**Calculated Debye temperature and density of crystals of space group C222**

This table holds calculated Debye temperature and density for 8 crystals of space group C222. The method is MACE-MPA-0, the program MACE.

| crystal | elastic Debye temperature (K) | density (g/cm³) |
|---|---|---|
| NbCr2Si6 | 735 | 5.21 |
| ZrHfMo2O8 | 345 | 5.75 |
| ZrHfNb2O8 | 330 | 5.82 |
| Hf2NbVO8 | 346 | 6.37 |
| Zr2HfTaO8 | 289 | 6.57 |
| Ti2TaSi4Ge2 | 567 | 6.70 |
| HfTaGe2O8 | 401 | 6.91 |
| Hf2CoPd3Si4 | 354 | 9.35 |

The density does not follow the Debye temperature in any clear way here. For the 3 crystals that contain niobium, the mean density is 5.80 g/cm³. For the rest it is 7.06 g/cm³. Of all entries, Hf2CoPd3Si4 has the highest density (9.35 g/cm³) and NbCr2Si6 the lowest (5.21 g/cm³).